Below are 11 point defects in crystals that contain vanadium. For each, the maximum atomic spin moment and density of states near the Fermi level were calculated with PBE+D3(BJ), using the unnamed plane-wave code.

```
crystal    crystal structure                                                                 defect  max. spin moment of an atom (μB)  DOS within 0.4 eV of the Fermi level (states/eV per atom)
VMoTeS3                 P3m1                                             Cr-doped, cell of 24 atoms                              0.56                                                      0.416
VGaTe4                  P2/m                                           Ga vacancy, cell of 23 atoms                              0.89                                                      0.623
ScVSe2S2                P3m1                                              N-doped, cell of 24 atoms                              0.35                                                      0.460
VSe2               CdI2 type  V vacancy, +1.5% biaxial strain in the (0001) plane, cell of 23 atoms                              0.59                                                      0.651
HfVS4                   C2/m                                     Hf-on-V antisite, cell of 36 atoms                              0.94                                                      0.424
V2TeSeS2                P3m1                              S vacancy (site 3 of 4), cell of 35 atoms                              0.76                                                      0.666
NbVW2S8                 Pmm2                        V-on-W antisite (site 2 of 2), cell of 24 atoms                              0.70                                                      0.429
VPtTe2Se2                 Pm                                             As-doped, cell of 24 atoms                              1.05                                                      0.466
VSnSe4                  P2/m                                      Cu interstitial, cell of 25 atoms                              1.14                                                      0.482
VBiP2Br2                  Pm                             Br vacancy (2-fold site), cell of 23 atoms                              0.87                                                      0.436
VMoTe2S2                P3m1                            Te vacancy (next to 3 Mo), cell of 23 atoms                              0.62                                                      0.464
```

At the top of the range lies the Cu interstitial in VSnSe4, with a maximum atomic spin moment of 1.14 μB. At the bottom lies N-doped ScVSe2S2, with 0.35 μB. The table gives no sign of a clear link between the density of states near the Fermi level and the maximum atomic spin moment. On average, the maximum atomic spin moment is 0.66 μB for the 6 crystals that contain sulfur, and 0.91 μB for the rest. Compare N-doped ScVSe2S2 and As-doped VPtTe2Se2. Their density of states near the Fermi level is nearly the same, 0.460 states/eV per atom and 0.466 states/eV per atom. Their maximum atomic spin moment, however, differs clearly: 0.35 μB and 1.05 μB.